Table of outward shift of the neighbours and maximum shift of a host atom for point defects in crystals that contain oxygen

Calculations with PET-OMat-S in UPET were carried out for 17 point defects in crystals that contain oxygen, and the resulting outward shift of the neighbours and maximum shift of a host atom are tabulated below.

\begin{tabular}{lrrrr}
\hline
crystal & crystal structure & defect & mean outward shift of neighbours (Å) & max. shift of a host atom (Å) \\
\hline
NaTiO2 & R-3m & Ti vacancy, cell of 27 atoms & 0.198 & 0.22 \\
Hf2NbVO8 & Cmm2 & Hf vacancy (site 2 of 2), cell of 23 atoms & 0.182 & 0.34 \\
ZnO & zinc blende & Zn vacancy, cell of 31 atoms & 0.221 & 0.22 \\
HfO2 & P4\_2/mnm & Hf vacancy, cell of 23 atoms & 0.223 & 0.54 \\
MgZn3O4 & P-43m & Mg-on-Zn antisite, cell of 32 atoms & -0.018 & 0.02 \\
TaNb3Al4O16 & Immm & Nb-on-Al antisite (site 2 of 2), cell of 24 atoms & 0.054 & 0.17 \\
ZrO2 & P4\_2/nmc & Zr vacancy, cell of 23 atoms & 0.169 & 0.20 \\
GeSnO4 & Pmn2\_1 & Ge vacancy, cell of 23 atoms & 0.152 & 0.36 \\
MgZn2O3 & P3m1 & Mg vacancy, +0.75\% biaxial strain in the (0001) plane, cell of 23 atoms & 0.226 & 0.23 \\
ZrHfO4 & P-4m2 & Hf-on-Zr antisite, cell of 24 atoms & -0.016 & 0.02 \\
Ta2O5 & C2/m & O vacancy (site 3 of 3), cell of 27 atoms & 0.203 & 0.29 \\
TiSiO4 & Cmmm & O vacancy (next to 1 Si and 2 Ti), cell of 23 atoms & 0.206 & 0.28 \\
MgCr2O4 & spinel & Mg-on-Cr antisite, cell of 28 atoms & 0.056 & 0.08 \\
Na2Ti2Sb2O & I4/mmm & Na-on-Ti antisite, cell of 35 atoms & 0.143 & 0.15 \\
MnGeO3 & R3c & Mn-on-Ge antisite, cell of 40 atoms & 0.142 & 0.32 \\
LuAsO4 & I4\_1/amd & Lu vacancy, cell of 47 atoms & 0.105 & 0.18 \\
Mg3ZnO4 & R-3m & Mg vacancy (site 1 of 2), cell of 31 atoms & 0.128 & 0.16 \\
\hline
\end{tabular}

The mean maximum shift of a host atom is 0.12 Å for the 4 crystals that contain magnesium and 0.25 Å for all others in the table. A tendency is seen for the outward shift of the neighbours to be larger in crystals whose maximum shift of a host atom is larger. An exception is the Ge vacancy in GeSnO4: its maximum shift of a host atom is larger than that of the Zn vacancy in ZnO (0.36 Å against 0.22 Å), yet its outward shift of the neighbours is smaller (0.152 Å against 0.221 Å).